### A table of mean nearest-neighbour distance, density of states near the Fermi level and density for crystals of three elements

We calculated the mean nearest-neighbour distance, density of states near the Fermi level and density for 10 crystals of three elements and collected the results in the table below. The method was r2SCAN, and the program was VASP. The mean atomic mass in the table was not a result of the calculations. It followed directly from the chemical formula.

```
crystal   structure  mean nearest-neighbour distance (Å)  DOS within 0.2 eV of the Fermi level (states/eV per atom)  density (g/cm³)  mean atomic mass (u)
Mg3SiO         Imma                                2.239                                                       0.03             2.67                 23.40
TiMo2S4        C2/m                                2.406                                                       0.65             5.28                 52.57
Li2CdGe       P-6m2                                2.489                                                       0.46             4.42                 49.73
NiPtRu2        Pmmm                                2.528                                                       1.36            14.19                113.98
LaNi4Au       P-6m2                                2.557                                                       0.79            10.16                 95.11
In5Sb4N         R3m                                2.636                                                       0.14             5.73                107.51
TiTaAl6        C2/m                                2.698                                                       0.30             5.19                 48.84
Li2CdSn     Heusler                                2.896                                                       0.33             5.44                 61.25
YIn3Te4        I422                                3.092                                                       0.40             6.62                117.97
Cd3PbTe4      Pm-3m                                3.101                                                       0.22             7.34                131.85
```

The largest mean nearest-neighbour distance in the table belonged to Cd3PbTe4, with 3.101 Å, and the smallest to Mg3SiO, with 2.239 Å. When we sorted the crystals by mean atomic mass, the mean nearest-neighbour distance mostly rose along with it: where the mean atomic mass was higher, the mean nearest-neighbour distance was usually larger too. The trend breaks for NiPtRu2 and TiTaAl6. Although the mean atomic mass of NiPtRu2 is higher (113.98 u, compared with 48.84 u for TiTaAl6), the mean nearest-neighbour distance of NiPtRu2 is smaller (2.528 Å, compared with 2.698 Å).